Please find below the electron affinity and surface energy of 7 films with (110) faces, which I calculated with r2SCAN in the unnamed code.

```
crystal        crystal structure    film  electron affinity (eV)  surface energy (J/m²)
NbRuSb(110)         half-Heusler   4.4 Å                   4.098                    1.9
HfO2(110)               P4_2/mnm   6.9 Å                   3.247                    1.0
TiO2(110)                 rutile   9.7 Å                   5.951                    1.0
ZrTiO4(110)                 C2/m   3.7 Å                   3.411                    0.7
InP(110)             zinc blende  10.4 Å                   4.013                    0.7
BaSrBiCl(110)             P4/mmm   9.9 Å                   2.504                    0.3
Li2ClF(110)               P4/mmm   7.1 Å                   0.718                    0.0
```

The electron affinity ranges from 0.718 eV for Li2ClF(110) to 5.951 eV for TiO2(110). There is a general tendency for the electron affinity to be larger where the surface energy is higher. For HfO2(110) and InP(110) the tendency is reversed. The surface energy is 1.0 J/m² for HfO2(110) and 0.7 J/m² for InP(110), while the electron affinity is 3.247 eV and 4.013 eV, so that the electron affinity of HfO2(110) is smaller despite its higher surface energy. The 3 crystals that contain oxygen have a mean electron affinity of 4.203 eV, the others one of 2.833 eV.